The table contains 14 crystals of space group Imm2 that contain oxygen. For each crystal it shows the mean nearest-neighbour distance, Debye temperature, shear modulus and density, calculated with MACE-MPA-0 in MACE.

```
crystal,mean nearest-neighbour distance (Å),elastic Debye temperature (K),shear modulus (GPa),density (g/cm³)
Si2N2O,1.675,827.3,89.0,2.7
AlGaIn2O6,1.875,392.5,38.3,4.3
ZrHfTiSiO8,1.888,596.6,94.7,5.9
Mg2Zn2SiSnO8,1.896,515.0,57.6,4.9
NaLi3Cu4O4,1.931,379.7,27.8,3.8
HfTi2NbO8,1.962,521.0,73.9,5.8
TaNbCr2O8,1.972,553.5,86.0,6.2
CsRbAl2As2O7,1.981,291.1,19.6,3.6
ScGa2InO6,2.000,525.6,72.1,5.6
NaLaRu2O6,2.076,371.8,40.7,6.3
In4AgAu3O8,2.115,273.7,35.7,8.6
CaMg3CdO5,2.183,604.8,75.2,4.4
Sr6GeSnO2,2.711,288.5,31.9,4.7
BaSrCa2Sb2O,2.827,239.7,22.7,4.5
```

The table shows a tendency for the shear modulus to increase with the Debye temperature. Some crystals do not fit this tendency. NaLi3Cu4O4 and In4AgAu3O8 do not follow this tendency. NaLi3Cu4O4 has the higher Debye temperature (379.7 K against 273.7 K), but its shear modulus is lower (27.8 GPa against 35.7 GPa).

Among these crystals, the Debye temperature ranges from 239.7 K for BaSrCa2Sb2O to 827.3 K for Si2N2O. The mean Debye temperature is 646.3 K for the 3 crystals that contain silicon and 403.8 K for the crystals that do not.